The table lists the density of states near the Fermi level, mean nearest-neighbour distance and work function of 10 films that contain aluminium, calculated with PBEsol in VASP.

| crystal | crystal structure | film | DOS within 0.2 eV of the Fermi level (states/eV per atom) | mean nearest-neighbour distance (Å) | work function (eV) |
|---|---|---|---|---|---|
| Y2AlB6(11-20) | – | 10 Å, Al at the surface | 0.35 | 2.038 | 5.178 |
| AlCoNiRu(110) | F-43m | 8.1 Å | 1.30 | 2.448 | 4.745 |
| AlCo2Pt(100) | I4/mmm | 5.5 Å | 1.39 | 2.512 | 4.838 |
| AlCu(110) | P4/mmm | 5.9 Å | 0.36 | 2.559 | 4.431 |
| Al5Co(001) | P2/m | 13.0 Å | 0.54 | 2.573 | 4.151 |
| Al3Ni(010) | C2/m | 4.2 Å | 0.48 | 2.590 | 4.494 |
| AlPt(110) | CsCl type | 4.3 Å | 0.54 | 2.599 | 5.026 |
| TiAl(100) | P4/nmm | 8.4 Å | 0.99 | 2.666 | 3.939 |
| TiAl2(001) | I4_1/amd | 18.1 Å | 0.44 | 2.713 | 4.320 |
| Zn2Al3(010) | Immm | 21.3 Å | 0.36 | 2.763 | 4.109 |

A larger work function tends to go with a smaller mean nearest-neighbour distance. AlPt(110) and AlCu(110) are an exception. With 5.026 eV against 4.431 eV, AlPt(110) has the larger work function, yet its mean nearest-neighbour distance of 2.599 Å is larger than the 2.559 Å of AlCu(110).